Using VASP with PBE, we obtained the elastic constant C11 and bulk modulus of 8 crystals of three elements, listed in the table below.

```
crystal  structure  C11 (GPa)  bulk modulus (GPa)
Cs2IF       P4/mbm      16.81                  10
BaLiBi       P-62m      38.33                  26
Na2PtC2      P-3m1      46.46                  51
Ge2PbS3      P-3m1     107.04                  59
Al5AuS8      F-43m     112.60                  87
GaB3P4       P-43m     251.80                 131
ScSn3N4      Pm-3m     226.07                 145
Ta4C3N       Pm-3m     748.45                 328
```

Of all entries, Ta4C3N has the highest elastic constant C11, 748.45 GPa, and Cs2IF the lowest, 16.81 GPa. Crystals with a higher elastic constant C11 mostly have a higher bulk modulus as well. An exception appears between GaB3P4 (elastic constant C11 251.80 GPa, bulk modulus 131 GPa) and ScSn3N4 (elastic constant C11 226.07 GPa, bulk modulus 145 GPa). The elastic constant C11 is higher for GaB3P4, but its bulk modulus is lower.